A look at minimum direct gaps in crystals that contain zirconium

For 9 crystals that contain zirconium, the minimum direct gaps listed here come from calculations with PBEsol, carried out in VASP. The structures themselves were not optimized in this step but had already been relaxed with PBE. One column stands apart: the mean atomic mass is read off the formula, not obtained from the calculations. Calculations of this kind cannot tell whether all of these crystals can actually be made, and some of them exist only on paper.

| crystal | structure | mean atomic mass (u) | minimum direct gap (eV) |
|---|---|---|---|
| ZrHfPb2O6 | P4/mmm | 78 | 2.24 |
| Ba3ZrHf2O9 | P-3m1 | 67 | 3.53 |
| ZrHfSn2O6 | P4/mmm | 60 | 1.71 |
| ZrHfGe2O6 | P4/mmm | 51 | 1.36 |
| BaSrZr2O6 | Fm-3m | 50 | 3.13 |
| ZrO2 | C2/m | 41 | 4.53 |
| Zr3TiO8 | Pmm2 | 37 | 2.72 |
| ZrTiO4 | C2/m | 34 | 2.82 |
| ZrTi3O8 | P-4m2 | 30 | 2.16 |

Knowing the mean atomic mass of a crystal here says little about its minimum direct gap, as the two do not follow each other in any clear way. Going down the group for one element while the rest stays fixed pushes the minimum direct gap upwards without interruption: ZrHfGe2O6 1.36 eV, ZrHfSn2O6 1.71 eV, ZrHfPb2O6 2.24 eV.